The following table gives 10 crystals that contain oxygen together with their longitudinal speed of sound and Debye temperature, as obtained from MACE-MPA-0 calculations run in MACE. The mean atomic mass was not obtained from the calculations but simply worked out from each formula.

| crystal | structure | longitudinal speed of sound (km/s) | elastic Debye temperature (K) | mean atomic mass (u) |
|---|---|---|---|---|
| BAsO4 | I-4 | 5.491 | 495 | 25 |
| Ca2ScNbO6 | Pmm2 | 5.904 | 426 | 31 |
| Li2GaInO4 | C2/m | 5.693 | 492 | 33 |
| BaCaTi2O6 | Fm-3m | 8.072 | 663 | 37 |
| TaNbAl2O8 | P2 | 7.123 | 574 | 38 |
| VWO5 | Pmn2_1 | 6.088 | 439 | 45 |
| In2AsO5 | P-1 | 4.865 | 367 | 48 |
| ScCuSeO | Pmm2 | 5.164 | 372 | 51 |
| BaSrCuO3 | Pmmn | 5.124 | 373 | 56 |
| MgBi2O6 | Pmn2_1 | 4.617 | 366 | 60 |

At one end of the range is BaCaTi2O6, whose longitudinal speed of sound is highest in the table at 8.072 km/s, and at the other end is MgBi2O6, whose longitudinal speed of sound is lowest, at 4.617 km/s. The Debye temperature follows the longitudinal speed of sound fairly well here. In most pairs of crystals, the one with the higher longitudinal speed of sound also has the higher Debye temperature. One exception is worth pointing out: Ca2ScNbO6 has a higher longitudinal speed of sound than BAsO4 (5.904 km/s against 5.491 km/s), but its Debye temperature is lower, 426 K compared with 495 K.